For 10 crystals that contain carbon I computed densities of states near the Fermi level at the PBEsol level in FLEUR. The table gives the values. The crystal structures were relaxed beforehand with PBE. I did not calculate the mean atomic mass. It is taken from the formula of each crystal.

| crystal | structure | DOS within 0.2 eV of the Fermi level (states/eV per atom) | mean atomic mass (u) |
|---|---|---|---|
| Co2C | Pnnm | 0.92 | 43 |
| Ti2Ta2VC5 | R-3m | 0.34 | 57 |
| TaSiC2 | P6_3mc | 0.35 | 58 |
| Nb5C2N3 | R-3m | 0.44 | 53 |
| ZrNbC2 | P4/mmm | 0.32 | 52 |
| TaNb3C4 | Cmmm | 0.35 | 63 |
| Nb2CN | P3m1 | 0.70 | 53 |
| Nb3CN2 | Immm | 0.43 | 53 |
| NbWCN | Pmm2 | 0.13 | 76 |
| AlFe3C | Pm-3m | 0.97 | 41 |

Crystals with a higher density of states near the Fermi level mostly have a lower mean atomic mass. This does not hold for TaSiC2 and ZrNbC2. Although TaSiC2 has the higher density of states near the Fermi level (0.35 states/eV per atom against 0.32 states/eV per atom), its mean atomic mass of 58 u is higher than that of ZrNbC2, 52 u. The mean density of states near the Fermi level is 0.40 states/eV per atom for the 6 crystals that contain niobium and 0.65 states/eV per atom for those that do not. I find the highest density of states near the Fermi level for AlFe3C (0.97 states/eV per atom) and the lowest for NbWCN (0.13 states/eV per atom).